**Density of states near the Fermi level and net spin moment per atom across films that contain palladium**

The table lists density of states near the Fermi level and net spin moment per atom for 6 films that contain palladium. All values were calculated with r2SCAN in the unnamed plane-wave code. Before these calculations, each structure was relaxed with PBEsol.

<table>
<tr><th>crystal</th><th>crystal structure</th><th>film</th><th>DOS within 0.2 eV of the Fermi level (states/eV per atom)</th><th>net moment per atom (μB)</th></tr>
<tr><td>Fe3Ni5Pd2B10(010)</td><td>–</td><td>7 Å, Pd at the surface</td><td>0.34</td><td>0.2</td></tr>
<tr><td>Co3PdRu3Si3Ge2(100)</td><td>–</td><td>14 Å, Pd at the surface</td><td>0.36</td><td>0.4</td></tr>
<tr><td>Th5Mn4Pd6Si10(100)</td><td>–</td><td>10 Å, Mn at the surface</td><td>0.54</td><td>0.6</td></tr>
<tr><td>MnFePdSi(110)</td><td>F-43m</td><td>4.1 Å</td><td>0.58</td><td>1.5</td></tr>
<tr><td>MnCoNiPd(110)</td><td>Pmm2</td><td>6.3 Å</td><td>0.61</td><td>1.8</td></tr>
<tr><td>Co3Ni3Pd2Pt(11-20)</td><td>–</td><td>8 Å, Pt at the surface</td><td>0.87</td><td>1.0</td></tr>
</table>

The highest density of states near the Fermi level belongs to Co3Ni3Pd2Pt(11-20) (0.87 states/eV per atom), and the lowest density of states near the Fermi level to Fe3Ni5Pd2B10(010) (0.34 states/eV per atom). Density of states near the Fermi level and net spin moment per atom go together, as a rule. A higher density of states near the Fermi level mostly comes with a larger net spin moment per atom. One exception is Co3Ni3Pd2Pt(11-20). Its density of states near the Fermi level is higher than that of MnFePdSi(110), 0.87 states/eV per atom against 0.58 states/eV per atom. Yet its net spin moment per atom is smaller, 1.0 μB against 1.5 μB.